The table below lists maximum zone-centre phonon frequency without LO shift, density and mean nearest-neighbour distance for 6 crystals of the CsCl type. These are calculated values, obtained with TPSS using VASP 6.6.1. The mean atomic mass in the table is not a calculated result. It follows directly from the formula.

\begin{tabular}{lrrrr}
\hline
crystal & max. phonon at Γ, no LO shift (cm⁻¹) & density (g/cm³) & mean nearest-neighbour distance (Å) & mean atomic mass (u) \\
\hline
AlNi & 309.7 & 6.0 & 2.4854 & 42.84 \\
NiGe & 160.0 & 8.6 & 2.5484 & 65.66 \\
ScRu & 223.9 & 7.5 & 2.7643 & 73.01 \\
MgAg & 209.4 & 6.0 & 2.8685 & 66.09 \\
CdAg & 139.5 & 9.8 & 2.8945 & 110.14 \\
ScAg & 171.3 & 6.4 & 2.9529 & 76.41 \\
\hline
\end{tabular}

Looking at the mean nearest-neighbour distance, the range runs from 2.4854 Å for AlNi up to 2.9529 Å for ScAg. The mean nearest-neighbour distance and the mean atomic mass broadly move together here. A larger mean nearest-neighbour distance usually means a higher mean atomic mass, though not in every case. The trend does not hold everywhere. MgAg has a larger mean nearest-neighbour distance than ScRu (2.8685 Å vs. 2.7643 Å), and still its mean atomic mass (66.09 u) is lower than that of ScRu (73.01 u).